# Table: maximum atomic spin moment and gap between filled and empty levels of point defects in crystals that contain iodine

This table collects calculated maximum atomic spin moment and gap between filled and empty levels for 7 point defects in crystals that contain iodine. The calculations used r2SCAN+rVV10 and were carried out in VASP. Geometries come from a prior relaxation with PBE+D3(BJ).

```
crystal,crystal structure,defect,max. spin moment of an atom (μB),gap between filled and empty levels (eV)
PI3,R-3,"I vacancy, cell of 31 atoms",0.4,1.14
Sb2SeSI2,P2_1/m,"Ti-doped, cell of 24 atoms",0.8,0.45
Sb4S4I3Br,Pm,"As-doped, cell of 24 atoms",0.2,0.03
MgCdI2Br2,Pmm2,25% Te,0.5,0.70
SbSeI,Pnma,"Se-on-I antisite, cell of 24 atoms",0.3,0.08
Sn2I3Br,P3m1,"Sn vacancy (next to 6 I), cell of 23 atoms",0.1,0.00
SbSI,Pnma,"Te-doped, cell of 24 atoms",0.4,0.25
```

There is a positive tendency: where the gap between filled and empty levels is larger, the maximum atomic spin moment is usually larger. One exception is the I vacancy in PI3 compared with Ti-doped Sb2SeSI2. Its gap between filled and empty levels of 1.14 eV exceeds the 0.45 eV of Ti-doped Sb2SeSI2, while its maximum atomic spin moment of 0.4 μB is smaller than the 0.8 μB of Ti-doped Sb2SeSI2. The I vacancy in PI3 shows the largest gap between filled and empty levels in the table (1.14 eV). The smallest gap between filled and empty levels belongs to the Sn vacancy in Sn2I3Br (0.00 eV). The 4 crystals that contain antimony have a mean gap between filled and empty levels of 0.20 eV, against 0.61 eV for the others.